## Mean nearest-neighbour distance, density, formation energy and maximum zone-centre phonon frequency without LO shift of crystals that contain germanium

For 12 crystals that contain germanium, the mean nearest-neighbour distance, density, formation energy and maximum zone-centre phonon frequency without LO shift were calculated with PET-OMat-S, using UPET, and the results are collected in the following table.

```
crystal,mean nearest-neighbour distance (Å),density (g/cm³),formation energy (eV/atom),"max. phonon at Γ, no LO shift (cm⁻¹)"
HfZn2Ge (P4/mmm),2.7983,9.570,-0.31,199.6
Gd2AgGe2 (P4/mbm),2.7791,8.360,-0.71,218.2
Pd8Si5Ge3 (Cm),2.4764,8.012,-0.49,346.7
ZrFe2Ge2 (I4/mmm),2.4469,7.723,-0.34,338.6
Fe4Si3Ge (R3),2.2879,6.941,-0.38,447.5
Ge3Sn3C2 (R3m),2.2847,6.068,0.46,741.4
GaGeSbSe4 (I-4m2),2.6396,5.445,-0.18,217.1
ZnGeN2 (Ima2),1.8748,4.977,0.18,825.7
Si2Ge3Sn2C (Amm2),2.2725,4.920,0.33,601.1
TlGeI3 (R3m),2.9101,4.711,-0.56,145.7
MgGeAs2 (Pna2_1),2.5015,3.994,-0.26,281.6
Li4SiGeS6 (P1),2.2371,2.191,-0.99,568.5
```

ZnGeN2 shows the highest maximum zone-centre phonon frequency without LO shift in the table (825.7 cm⁻¹), while the lowest belongs to TlGeI3 (145.7 cm⁻¹). As the mean nearest-neighbour distance increases, the maximum zone-centre phonon frequency without LO shift mostly decreases. Not every pair follows this pattern. For Ge3Sn3C2 the mean nearest-neighbour distance is 2.2847 Å and for Li4SiGeS6 it is 2.2371 Å, so Ge3Sn3C2 has the larger mean nearest-neighbour distance, yet the maximum zone-centre phonon frequency without LO shift of Ge3Sn3C2, 741.4 cm⁻¹, is higher than the 568.5 cm⁻¹ of Li4SiGeS6. With mean nearest-neighbour distance values of 2.2879 Å and 2.2847 Å, Fe4Si3Ge and Ge3Sn3C2 are close in this respect. Their maximum zone-centre phonon frequencies without LO shift, 447.5 cm⁻¹ and 741.4 cm⁻¹, are not.